# Summary of minimum direct gap, energy above the bulk and ionisation energy across sheets that contain antimony

This table holds minimum direct gap, energy above the bulk and ionisation energy of 15 sheets that contain antimony, each computed with r2SCAN+D3(BJ) using GPAW 26.7.0.

```
crystal,form,minimum direct gap (eV),energy above the bulk (J/m²),ionisation energy (eV)
AgSbP2Se6,2 layers,1.7,0.29,5.54
SiSbTe3,single layer,1.6,0.29,5.12
Bi2Sb4Te3Se6,2 layers,0.8,0.31,5.47
Sb2Te2Se,2 layers,0.6,0.31,5.00
Sb2S2O,single layer,2.2,0.40,5.57
BiSb3Te6,single layer,1.1,0.30,5.20
BiSbI6,single layer,2.7,0.17,6.44
SbPO4,2 layers,4.8,0.53,6.68
BiSbTe3,2 layers,0.7,0.32,5.05
YSbI6,single layer,3.0,0.17,6.49
SbAsO4,2 layers,4.0,0.47,6.71
BiSbTeSe2,3 layers,0.9,0.33,5.54
Sb2S3,2 layers,1.7,0.47,5.62
BiSb5Te9,single layer,1.0,0.32,5.13
BiSb3Se6,single layer,1.1,0.31,5.69
```

As a rule, though not without exceptions, a crystal with a larger minimum direct gap also has a higher ionisation energy. Not every pair follows this. For SiSbTe3 the minimum direct gap is 1.6 eV, for BiSbTeSe2 it is 0.9 eV, yet the ionisation energy of SiSbTe3, at 5.12 eV, is lower than the 5.54 eV of BiSbTeSe2. Averaged over the 3 crystals that contain oxygen, the minimum direct gap is 3.7 eV, against 1.4 eV for the remaining ones. Of all entries, SbPO4 has the largest minimum direct gap at 4.8 eV, while Sb2Te2Se has the smallest at 0.6 eV.